Minimum direct gaps for a set of crystals of space group C2

We calculate the minimum direct gaps of 8 crystals of space group C2. We use LDA and run the calculations in Quantum ESPRESSO. The table below shows the results. All structures are first relaxed with PBE. Only then do we compute the values. We list the mean atomic mass for comparison. It comes from the formula, not from the calculations.

```
crystal	mean atomic mass (u)	minimum direct gap (eV)
Y2TaNbO8	48.30	3.87
GeCO4	24.77	3.88
SnCO4	32.45	2.18
SrZrAl6O12	26.64	3.20
Pb6Te3Se2S	151.33	0.46
SiCO4	17.35	6.13
Si3Ge3N8	29.59	2.83
SiO2	20.03	5.55
```

At the top of the minimum direct gap scale stands SiCO4, with 6.13 eV. At the bottom stands Pb6Te3Se2S, with 0.46 eV. The table shows a trend. The minimum direct gap is usually smaller in crystals whose mean atomic mass is higher. An exception is Y2TaNbO8 against Si3Ge3N8. Its mean atomic mass is higher (48.30 u against 29.59 u), yet its minimum direct gap is larger (3.87 eV against 2.83 eV).